The table below gives the Fermi velocity and density of states near the Fermi level of 8 crystals of two elements, as calculated with PW91 in Elk 10.4.9. Before these calculations, the structures were relaxed with a different method, PBEsol. The mean atomic mass given in the table is determined by the composition alone and does not derive from the calculations.

| crystal | mean Fermi velocity (×10⁵ m/s) | DOS within 0.2 eV of the Fermi level (states/eV per atom) | mean atomic mass (u) |
|---|---|---|---|
| TaCo (CsCl type) | 2.7 | 1.029 | 119.94 |
| NbW (R-3m) | 6.1 | 0.881 | 138.37 |
| YB2 (P6/mmm) | 6.0 | 0.321 | 36.84 |
| CoSe (NiAs type) | 3.2 | 0.908 | 68.95 |
| TiCu (P4/nmm) | 3.8 | 0.597 | 55.71 |
| Nb2C (CdI2 type) | 3.1 | 0.478 | 65.94 |
| NiSi2 (fluorite) | 6.7 | 0.294 | 38.29 |
| V2Ni (antifluorite) | 2.4 | 1.824 | 53.53 |

At the upper end of the range in density of states near the Fermi level stands V2Ni, with 1.824 states/eV per atom. At the lower end stands NiSi2, with 0.294 states/eV per atom. In general, a higher Fermi velocity is accompanied by a lower density of states near the Fermi level, though the relation is not strict. Compare NbW and Nb2C: the Fermi velocity is higher for NbW (6.1 ×10⁵ m/s against 3.1 ×10⁵ m/s), whereas the density of states near the Fermi level of NbW is higher (0.881 states/eV per atom against 0.478 states/eV per atom). This does not follow the tendency.